# Calculated formation energy and Young's modulus for crystals of space group P3

Formation energy and Young's modulus were calculated for 13 crystals of space group P3 with PET-MAD-S 1.6 in UPET and are collected below. Mean atomic mass is not a calculated result. It follows from the formula.

```
crystal        formation energy (eV/atom)  Young's modulus (GPa)  mean atomic mass (u)
Y6AlGaCd2S14                        −1.85                     85                    54
TaNbCN                              −0.82                    397                    75
MgZnCdHgS4                          −0.92                     51                    66
Mg6TeSeS4                           −1.52                     50                    40
Ta3Nb3CN2                           −0.94                    266                    96
Zr2HfW3N6                           −1.08                    395                    83
Ta3Nb3C2N                           −0.79                    262                    96
Al2Ga3InAsN5                        −0.69                    219                    44
ZrHf2W3N6                           −1.07                    396                    90
Si6Ge2Sn3C                           0.22                    122                    57
Na3Sc3Ag6AsP5                       −0.64                     91                    60
Si6GeSn3C2                           0.23                    146                    52
CsRbNa2Be2F8                        −3.27                     27                    31
```

TaNbCN has the highest Young's modulus in the table, 397 GPa. CsRbNa2Be2F8 has the lowest, 27 GPa. Crystals with a higher Young's modulus mostly have a higher mean atomic mass as well. Al2Ga3InAsN5 vs MgZnCdHgS4: the Young's modulus of Al2Ga3InAsN5 is higher (219 GPa vs 51 GPa), its mean atomic mass lower (44 u vs 66 u). Contrary to the trend. Mean Young's modulus: 322 GPa for the 6 crystals that contain nitrogen, 82 GPa for the others.